## Volume per atom and formation energy across crystals that contain gallium, as calculated

The table below lists the volume per atom and formation energy of 12 crystals that contain gallium, all calculated with PBE in VASP 6.6.1.

| crystal | structure | volume per atom (Å³) | formation energy (eV/atom) |
|---|---|---|---|
| AlGa3SbAs2P | Cm | 24.4 | −0.308 |
| LuAlGaN3 | Imm2 | 10.7 | −0.912 |
| ZrGa4Co | Cmcm | 16.1 | −0.375 |
| GaB5P6 | Cm | 13.1 | −0.275 |
| Tb2Mn14Ga3C2 | P-1 | 13.1 | −0.129 |
| AlGa2AsPN | C222_1 | 17.7 | −0.432 |
| GaCd2Ni3 | P4/mmm | 14.4 | −0.120 |
| GaIn3Te4 | I422 | 32.4 | −0.249 |
| AlGaIn6P8 | P1 | 24.9 | −0.282 |
| MgMn6Al2GaAs3 | P-6m2 | 14.4 | −0.193 |
| GaSbAsN | Pm | 20.2 | 0.163 |
| Al2Ga2Cu7 | P-6m2 | 13.6 | −0.121 |

LuAlGaN3 has the smallest volume per atom in the set, 10.7 Å³, while that of GaIn3Te4 is the largest, at 32.4 Å³. As far as this table goes, volume per atom and formation energy appear unrelated.

Volumes calculated with PBE tend to be slightly larger than measured ones, which makes the densities slightly too low.